# Density, mean nearest-neighbour distance and minimum direct gap of crystals that contain boron

The table below lists the density, mean nearest-neighbour distance and minimum direct gap of 7 crystals that contain boron, calculated with PBE+D4 in VASP.

```
crystal    structure  density (g/cm³)  mean nearest-neighbour distance (Å)  minimum direct gap (eV)
B2SbAs         P-4m2             5.80                               2.1362                      0.9
BAs      zinc blende             5.26                               2.0636                      3.3
BN       zinc blende             3.51                               1.5622                      8.8
BN          wurtzite             3.50                               1.5599                      8.3
AlBN2           P3m1             3.31                               1.6453                      5.0
BP       zinc blende             3.04                               1.9494                      3.4
AlBN2          P-3m1             2.27                               1.6556                      2.0
```

The largest minimum direct gap here is that of BN (zinc blende), 8.8 eV, and the smallest is found for B2SbAs, 0.9 eV. There is a general tendency for the mean nearest-neighbour distance to fall as the minimum direct gap rises: a larger minimum direct gap mostly goes with a smaller mean nearest-neighbour distance.

The trend does not hold everywhere. Compare BAs and AlBN2 (P-3m1), with a minimum direct gap of 3.3 eV and 2.0 eV respectively. Although BAs has the larger minimum direct gap, its mean nearest-neighbour distance of 2.0636 Å is larger than the 1.6556 Å found for AlBN2 (P-3m1). The 4 crystals that contain nitrogen have a mean minimum direct gap of 6.0 eV, compared with 2.5 eV for the others.